For 18 crystals of two elements, the volume per atom and density were calculated with AM05, using SIESTA. The results are given in the table below. The mean atomic masses are obtained from the formulas, not from the calculations.

```
crystal	structure	volume per atom (Å³)	density (g/cm³)	mean atomic mass (u)
CuSn	CsCl type	18.14	8.34	91.13
LiAu3	I4/mmm	16.17	15.35	149.46
AlPd	Pnma	14.22	7.79	66.70
Mo5Si3	I4/mcm	14.04	8.34	70.50
Nb2Se5	I4/mmm	39.25	3.51	82.95
HfSi	Cmmm	16.94	10.12	103.29
LiGa	Fd-3m	14.81	4.30	38.33
MgCd	Pmma	20.68	5.49	68.36
LaPb3	Cu3Au type	29.78	10.60	190.13
Pb4As	I4/mmm	28.72	10.45	180.74
TiZn	CsCl type	14.82	6.34	56.62
NbN	NiAs type	10.65	8.34	53.46
TiCu	P4/nmm	13.80	6.70	55.71
RuS2	Pa-3	14.58	6.27	55.06
Ag2F	CdI2 type	14.77	8.80	78.25
Ni2Pt	P-3m1	12.19	14.19	104.16
LiC	Immm	11.68	1.35	9.48
GaH3	Fd-3m	12.60	2.40	18.19
```

As a general tendency, the mean atomic mass is higher where the density is higher. The tendency does not hold for every pair. For NbN, the density is higher than for Nb2Se5 (8.34 g/cm³ and 3.51 g/cm³), but the mean atomic mass is lower (53.46 u and 82.95 u). The heavier atoms of Nb2Se5 would by themselves raise its density. Its volume per atom, however, is 39.25 Å³, against 10.65 Å³ for NbN, and this is what makes Nb2Se5 the less dense of the two. The density ranges from 1.35 g/cm³ for LiC to 15.35 g/cm³ for LiAu3.